### Crystals of space group P4/nmm that contain oxygen and their elastic constant C12, elastic constant C11 and elastic constant C13

This table covers 6 crystals of space group P4/nmm that contain oxygen. It gives their elastic constant C12, elastic constant C11 and elastic constant C13, calculated with rVV10. The program was the unnamed code. Unlike the other columns, the mean atomic mass follows from the formula.

| crystal | C12 (GPa) | C11 (GPa) | mean atomic mass (u) | C13 (GPa) |
|---|---|---|---|---|
| CuO | 163.6 | 303.1 | 40 | 8.1 |
| CuGeO2 | 84.7 | 143.1 | 42 | 25.1 |
| GeO | 113.5 | 97.9 | 44 | 13.0 |
| GeSnO2 | 92.9 | 95.8 | 56 | 14.4 |
| SnO | 80.4 | 89.7 | 67 | 16.4 |
| PbO | 64.9 | 66.5 | 112 | 19.4 |

- Rank the crystals by elastic constant C11. The ranking by mean atomic mass is the same list, reversed.
- The elastic constant C11 ranges from 66.5 GPa for PbO to 303.1 GPa for CuO.
- The elastic constant C11 decreases step by step in GeO 97.9 GPa, SnO 89.7 GPa, PbO 66.5 GPa. Only one element changes, down the group.